Below are formation energy and volume per atom of 10 crystals of space group I-4m2. None of the values is measured. They were computed in VASP with TPSS. Mean atomic mass is derived from the formula. It is not an output of the calculations.

| crystal | mean atomic mass (u) | formation energy (eV/atom) | volume per atom (Å³) |
|---|---|---|---|
| Cd4HgS5 | 81.1 | -0.509 | 26.3 |
| SrGaCuP2 | 56.6 | -0.583 | 19.2 |
| Bi2AsSeCl | 121.5 | -0.031 | 27.8 |
| HgPb4S5 | 119.0 | -0.276 | 34.6 |
| Ga3As2N5 | 42.9 | 0.273 | 13.2 |
| In3SbP2 | 88.0 | -0.111 | 29.3 |
| AlGa2As2P | 57.9 | -0.407 | 22.3 |
| Ga3B2N5 | 30.1 | -0.469 | 9.1 |
| BaGaCuP2 | 66.5 | -0.612 | 20.5 |
| AlGa2As2N | 55.0 | -0.189 | 18.7 |

At the top of the volume per atom range is HgPb4S5, with 34.6 Å³. At the bottom is Ga3B2N5, with 9.1 Å³. The mean atomic mass and the volume per atom tend to rise together. Crystals with a higher mean atomic mass mostly have a larger volume per atom.

Compare Bi2AsSeCl with HgPb4S5. The mean atomic mass of Bi2AsSeCl is higher, at 121.5 u against 119.0 u. The volume per atom of Bi2AsSeCl is smaller, at 27.8 Å³ against 34.6 Å³. This breaks the trend. Of the crystals listed, 6 contain gallium. On average, their volume per atom is 17.2 Å³. For the others it is 29.5 Å³.